The table below lists the mean nearest-neighbour distance, transverse speed of sound, Poisson's ratio and elastic constant C33 of 12 crystals that contain aluminium, all calculated with PET-OMat-S in UPET 0.3.1.

```
crystal,structure,mean nearest-neighbour distance (Å),transverse speed of sound (km/s),Poisson's ratio,C33 (GPa)
Sc5Al2N7,R-3m,2.1900,5.91,0.2088,455
YSc2Al2N5,R3m,2.1885,5.07,0.2508,432
Y3Sc2Al2N7,R3m,2.2635,4.49,0.2610,388
Al3Co2Ni2,R-3m,2.4640,3.22,0.3036,316
Al5Co4Ru,P4/mmm,2.4893,4.02,0.2535,296
Al3Co2,P-3m1,2.4278,3.94,0.2676,272
AlCoCu,P3m1,2.4877,2.81,0.3242,261
AlGaIn6N8,P3m1,2.0281,3.17,0.2921,241
TiAl3Co,P3m1,2.5382,3.67,0.2916,219
Al10CuW,R-3,2.7354,2.59,0.3649,202
AlCu8,I4/mmm,2.5658,2.46,0.3391,170
AlIn2AsP2,P3m1,2.5189,2.73,0.2756,121
```

Crystals with a higher Poisson's ratio tend to have a lower transverse speed of sound. Compare Al3Co2Ni2 and AlIn2AsP2: the Poisson's ratio is higher for Al3Co2Ni2 (0.3036, against 0.2756), while the transverse speed of sound is higher (3.22 km/s, against 2.73 km/s). The 3 crystals that contain scandium have a mean transverse speed of sound of 5.16 km/s, while the rest average 3.18 km/s.